For 7 crystals of space group I-4m2, the following table gives the minimum direct gaps as calculated with PBEsol in FLEUR MaX-R8.1. The structures used here come from an earlier relaxation with LDA. The mean atomic mass is not a result of the calculations. It follows directly from the formula.

| crystal | mean atomic mass (u) | minimum direct gap (eV) |
|---|---|---|
| Sc2SeS2 | 46.60 | 0.4 |
| Ga5As3P2 | 63.53 | 1.1 |
| HfGeO4 | 52.52 | 3.6 |
| LuTaO4 | 69.99 | 2.9 |
| ScTaO4 | 48.32 | 3.0 |
| HfSiO4 | 45.10 | 4.1 |
| ZrHfO4 | 55.62 | 4.3 |

We looked for a connection between the mean atomic mass and the minimum direct gap in these data, but there is no clear one. The minimum direct gap ranges from 0.4 eV for Sc2SeS2 up to 4.3 eV for ZrHfO4.